## Maximum shift of a host atom and outward shift of the neighbours of lithium vacancies in crystals that contain oxygen

The table lists the maximum shift of a host atom and outward shift of the neighbours of 9 lithium vacancies in crystals that contain oxygen, calculated with SevenNet-0 in SevenNet.

```
crystal     crystal structure                                      defect  max. shift of a host atom (Å)  mean outward shift of neighbours (Å)
Li3PO4                 Pmn2_1  Li vacancy (site 1 of 2), cell of 31 atoms                           0.20                                 0.167
Li3CrO4                Pmn2_1  Li vacancy (site 2 of 2), cell of 31 atoms                           0.20                                 0.155
Li2HfMoO6                  R3  Li vacancy (3-fold site), cell of 39 atoms                           1.11                                 0.143
Li2TaNbO6                  R3  Li vacancy (site 2 of 2), cell of 39 atoms                           0.13                                 0.103
LiTaO3                    R3c                Li vacancy, cell of 39 atoms                           0.12                                 0.100
Li2IrReO6                 R-3                Li vacancy, cell of 39 atoms                           0.10                                 0.098
Li2TaSbO6                  R3  Li vacancy (site 1 of 2), cell of 39 atoms                           0.10                                 0.095
LiCrO2                   C2/m                Li vacancy, cell of 31 atoms                           0.15                                 0.074
Li3Al2GaO6               C2/m  Li vacancy (site 1 of 2), cell of 35 atoms                           0.07                                 0.054
```

The largest maximum shift of a host atom belongs to the Li vacancy in Li2HfMoO6 (1.11 Å), the smallest to the Li vacancy in Li3Al2GaO6 (0.07 Å). In most pairs of crystals, the one with the larger outward shift of the neighbours also has the larger maximum shift of a host atom. The trend fails for the Li vacancy in LiTaO3 against the Li vacancy in LiCrO2. With the larger outward shift of the neighbours (0.100 Å against 0.074 Å), the Li vacancy in LiTaO3 has the smaller maximum shift of a host atom (0.12 Å against 0.15 Å).